**Calculated density and volume per atom for elemental crystals**

This table lists the density and volume per atom of 12 elemental crystals. We calculate all values with PET-OMat-S in UPET 0.3.1.

| crystal | density (g/cm³) | volume per atom (Å³) |
|---|---|---|
| Cd (fcc) | 8.24 | 22.66 |
| Li (Cmcm) | 0.57 | 20.11 |
| Rb (I4/mmm) | 1.57 | 90.31 |
| Ru (bcc) | 11.74 | 14.30 |
| Ni (bcc) | 9.00 | 10.83 |
| Re (fcc) | 20.47 | 15.11 |
| Tc (fcc) | 11.23 | 14.47 |
| Ga (bcc) | 5.99 | 19.33 |
| Fe (Fd-3m) | 7.73 | 12.00 |
| Sn (Imma) | 6.92 | 28.47 |
| Ca (hcp) | 1.57 | 42.36 |
| Sc (fcc) | 3.03 | 24.66 |

The volume per atom and the density tend to move in opposite directions: a larger volume per atom usually comes with a lower density. Compare Re with Ni: Re has a larger volume per atom (15.11 Å³ against 10.83 Å³), and still its density is higher (20.47 g/cm³ against 9.00 g/cm³). The larger volume per atom of Re would lower its density, but its atoms average 186.2 u, while those of Ni average 58.7 u. That difference in mass makes Re the denser crystal.